# Reading a table of mean nearest-neighbour distance and maximum atomic spin moment for films with (111) faces

Each row of the table is one of 9 films with (111) faces, and the columns give the mean nearest-neighbour distance and maximum atomic spin moment. These values were obtained by calculation with r2SCAN in the unnamed code.

| crystal | crystal structure | film | mean nearest-neighbour distance (Å) | max. spin moment of an atom (μB) |
|---|---|---|---|---|
| Ti2Al3(111) | – | 12 Å, Ti at the surface | 2.780 | 0.815 |
| MoO2(111) | fluorite | 8.5 Å | 2.103 | 1.431 |
| Co(111) | fcc | 16.2 Å | 2.446 | 1.976 |
| CoPt3(111) | Cu3Au type | 8.8 Å | 2.678 | 2.307 |
| Ti2Co3Pt15(111) | – | 11 Å, Ti at the surface | 2.684 | 2.330 |
| MnPt3(111) | Cu3Au type | 4.5 Å | 2.720 | 4.265 |
| GdScPt6(111) | – | 9 Å, Sc at the surface | 2.813 | 6.984 |
| LaGdPt6(111) | – | 9 Å, La at the surface | 2.845 | 6.992 |
| GdPt3(111) | Cu3Au type | 7.1 Å | 2.869 | 7.046 |

Scanning the maximum atomic spin moment column, you will find the largest value for GdPt3(111), at 7.046 μB, and the smallest for Ti2Al3(111), at 0.815 μB. A crystal with a larger maximum atomic spin moment will, more often than not, also have a larger mean nearest-neighbour distance. Not every pair follows this rule. CoPt3(111) has a larger maximum atomic spin moment than Ti2Al3(111) (2.307 μB against 0.815 μB), yet its mean nearest-neighbour distance is smaller: 2.678 Å against 2.780 Å. If we take only the crystals that contain gadolinium, there are 3 of them, and their mean maximum atomic spin moment is 7.007 μB. The remaining ones come to 2.187 μB.